Calculated minimum direct gaps of crystals that contain oxygen

This table holds calculated minimum direct gaps for 12 crystals that contain oxygen, obtained with HSE03 in the unnamed plane-wave code. Before these calculations, the crystal structures were relaxed with PBEsol. Unlike the other columns, the mean atomic mass was fixed by the formula alone.

| crystal | structure | mean atomic mass (u) | minimum direct gap (eV) |
|---|---|---|---|
| Mg2Zn3CdO6 | P3m1 | 38 | 2.78 |
| ZrSiO4 | Cmmm | 31 | 2.81 |
| Sc2ZnO4 | spinel | 31 | 4.67 |
| Mg2ZrHfO6 | P4/mmm | 41 | 2.31 |
| ZrGeO4 | Cmmm | 38 | 2.82 |
| CO2 | P6_222 | 15 | 8.32 |
| Mg5Cd2O7 | C2/m | 33 | 3.83 |
| ZnCdO2 | Pmn2_1 | 52 | 1.41 |
| Mg3ZnO4 | R-3m | 25 | 4.96 |
| AlGaIn2O6 | R3 | 42 | 3.76 |
| AlFeO3 | R32 | 26 | 3.64 |
| GeSn3O8 | I-42m | 46 | 2.53 |

The smallest minimum direct gap in the table belonged to ZnCdO2 (1.41 eV), the largest to CO2 (8.32 eV). As a tendency, crystals with a higher mean atomic mass showed a smaller minimum direct gap. AlGaIn2O6 and ZrSiO4 went against this. AlGaIn2O6 had the higher mean atomic mass, 42 u against 31 u, but its minimum direct gap, 3.76 eV, was larger than the 2.81 eV of ZrSiO4.